**Lattice parameter a and density, calculated for crystals of the Cu3Au type**

This brief covers 9 crystals of the Cu3Au type. Their lattice parameter a and density were calculated with LDA, run in VASP 6.6.1. The mean atomic mass is not a calculated result but follows from the formula.

| crystal | mean atomic mass (u) | a (Å) | density (g/cm³) |
|---|---|---|---|
| BaSr3 | 100 | 5.871 | 3.3 |
| ZnHg3 | 167 | 4.316 | 13.8 |
| V3Pt | 87 | 3.755 | 10.9 |
| Cd3Pd | 111 | 4.118 | 10.5 |
| Cu3Pt | 96 | 3.632 | 13.4 |
| K3Na | 35 | 6.079 | 1.0 |
| ScIr3 | 155 | 3.879 | 17.7 |
| Ca3Lu | 74 | 5.161 | 3.6 |
| La3Zn | 121 | 4.782 | 7.3 |

The density and the lattice parameter a broadly run in opposite directions: crystals with a higher density generally have a smaller lattice parameter a. Compare ZnHg3 with V3Pt: the density is 13.8 g/cm³ against 10.9 g/cm³, so higher for ZnHg3, while the lattice parameter a of ZnHg3 is larger, 4.316 Å against 3.755 Å. ScIr3 and Cu3Pt also run against the tendency. The density of ScIr3 is higher (17.7 g/cm³ versus 13.4 g/cm³), but its lattice parameter a is larger than that of Cu3Pt (3.879 Å versus 3.632 Å).